## Computed mean nearest-neighbour distance and band gap of crystals that contain strontium

GPAW was used to compute the mean nearest-neighbour distance and band gap of 11 crystals that contain strontium with MS2. The table collects the results.

| crystal | structure | mean nearest-neighbour distance (Å) | band gap (eV) |
|---|---|---|---|
| SrHg | CsCl type | 3.436 | 0.0 |
| SrP6 | Pm-3m | 2.326 | 0.0 |
| SrB6 | Pm-3m | 1.894 | 0.0 |
| SrPbO3 | cubic perovskite | 2.290 | 0.0 |
| Sr2NiTeO6 | C2/m | 2.033 | 2.0 |
| SrTe | rock salt | 3.346 | 2.1 |
| SrTiO3 | cubic perovskite | 2.120 | 2.3 |
| SrSe | rock salt | 3.133 | 2.6 |
| Sr2SeS | P4/mmm | 3.076 | 2.7 |
| SrO | rock salt | 2.583 | 3.6 |
| NaSrCO3F | P-6m2 | 1.807 | 3.9 |

There is no obvious pattern between the mean nearest-neighbour distance and the band gap in these data.